**Results for crystals that contain lead: formation energy, minimum direct gap and mean nearest-neighbour distance**

This section turns to 9 crystals that contain lead, whose formation energy, minimum direct gap and mean nearest-neighbour distance were computed with r2SCAN as implemented in VASP and are listed in the table that follows. The mean atomic mass requires no calculation, since it is fixed by the chemical formula alone.

| crystal | structure | formation energy (eV/atom) | minimum direct gap (eV) | mean atomic mass (u) | mean nearest-neighbour distance (Å) |
|---|---|---|---|---|---|
| SrHf2PbO6 | P4/mmm | -3.2827 | 3.77 | 74.8 | 2.2220 |
| BaScNbPbO6 | R3 | -3.0144 | 3.24 | 57.8 | 2.1432 |
| SrHf2PbO6 | P-6m2 | -2.8195 | 3.16 | 74.8 | 2.2274 |
| Hf3SnPb2O9 | P4/mmm | -2.7633 | 2.58 | 80.8 | 2.2260 |
| SrTi2PbO6 | I-42m | -3.0325 | 2.37 | 48.7 | 2.1051 |
| PbTiO3 | Imma | -2.5639 | 1.91 | 60.6 | 2.1114 |
| Zr2HfPb3Se9 | P3m1 | -1.0355 | 0.64 | 112.9 | 2.6551 |
| Pb3TeSe2 | P2/m | -0.6050 | 0.50 | 151.2 | 3.1233 |
| SrAl2PbO6 | I-42m | -2.5721 | 0.24 | 44.5 | 2.0014 |

Within this set, SrHf2PbO6 (P4/mmm) has the largest minimum direct gap, at 3.77 eV, whereas SrAl2PbO6 has the smallest minimum direct gap, at 0.24 eV. Looking across the table, the formation energy is mostly lower where the minimum direct gap is larger, even if this does not hold for every pair of crystals. SrHf2PbO6 (P-6m2) runs against this tendency: its minimum direct gap of 3.16 eV is larger than that of SrTi2PbO6 (2.37 eV), yet its formation energy, -2.8195 eV/atom, is higher than the -3.0325 eV/atom found for SrTi2PbO6.